Calculated values of ionisation energy and band gap for 11 films with (11-20) faces follow. All runs used RPBE in VASP. All calculations use structures relaxed earlier with PBEsol.

| crystal | crystal structure | film | ionisation energy (eV) | band gap (eV) |
|---|---|---|---|---|
| Al2AsP(11-20) | R3m | 5.9 Å | 5.37 | 0.35 |
| Al2InAsP2(11-20) | P3m1 | 6.0 Å | 5.34 | 0.53 |
| GaInSb2(11-20) | P3m1 | 6.7 Å | 4.79 | 0.54 |
| AlBSbAs(11-20) | R3m | 7.7 Å | 4.87 | 0.60 |
| AlGaBi2(11-20) | P3m1 | 8.9 Å | 4.30 | 0.66 |
| AlIn2P2N(11-20) | P3m1 | 5.8 Å | 5.00 | 0.72 |
| InN(11-20) | wurtzite | 3.5 Å | 5.26 | 1.11 |
| ZnHgSeS(11-20) | P3m1 | 10.1 Å | 5.40 | 1.18 |
| SiGeSn2(11-20) | R3m | 6.4 Å, H-capped | 4.60 | 1.24 |
| Si3Ge(11-20) | R3m | 7.8 Å, H-capped | 4.64 | 1.25 |
| Zn2SeS(11-20) | R3m | 3.9 Å | 5.80 | 2.74 |

The ionisation energy ranges from 4.30 eV for AlGaBi2(11-20) to 5.80 eV for Zn2SeS(11-20). The ionisation energy does not follow the band gap in any clear way here.